## Values of band gap, volume per atom and density across crystals that contain tin

What follows are 13 crystals that contain tin with their band gap, volume per atom and density. Every value comes from our own optB88-vdW calculations in SIESTA 5.4.2.

| crystal | band gap (eV) | volume per atom (Å³) | density (g/cm³) |
|---|---|---|---|
| HfSnO4 (P-4m2) | 1.45 | 11.736 | 8.5 |
| ZnSnN2 (R-3m) | 0.29 | 11.773 | 7.5 |
| TiSnPb2O6 (Fm-3m) | 2.37 | 13.388 | 8.4 |
| ZnSnO2 (Imma) | 1.47 | 17.209 | 5.2 |
| SnO (Cmc2_1) | 1.35 | 18.244 | 6.1 |
| Ni2SnBi (P-6m2) | 0.00 | 18.687 | 9.9 |
| In4Ni3Sn (P4mm) | 0.00 | 19.032 | 8.2 |
| SnS2 (Fd-3m) | 0.87 | 24.581 | 4.1 |
| Hf3SnSe8 (P-3m1) | 0.00 | 26.273 | 6.8 |
| Sr3SnO (Pm-3m) | 0.00 | 27.219 | 4.9 |
| GeSn3Se4 (Pm) | 0.71 | 27.995 | 5.5 |
| SiSn (zinc blende) | 0.15 | 28.561 | 4.3 |
| Sr3SnI8 (P3m1) | 2.08 | 43.997 | 4.4 |

The density ranges from 4.1 g/cm³ for SnS2 up to 9.9 g/cm³ for Ni2SnBi. If you sort by density, you will see the volume per atom fall as the density rises for most of the crystals, though not for every one. For Ni2SnBi and ZnSnN2 the rule breaks down. The density is 9.9 g/cm³ for Ni2SnBi and 7.5 g/cm³ for ZnSnN2, while the volume per atom is 18.687 Å³ for Ni2SnBi and 11.773 Å³ for ZnSnN2, so the volume per atom of Ni2SnBi is larger. The higher density of Ni2SnBi compared with ZnSnN2, despite its larger volume per atom, comes from its heavier atoms: 111.27 u on average against 53.03 u. Density is the mean atomic mass divided by the volume per atom, so nothing else is needed to explain it.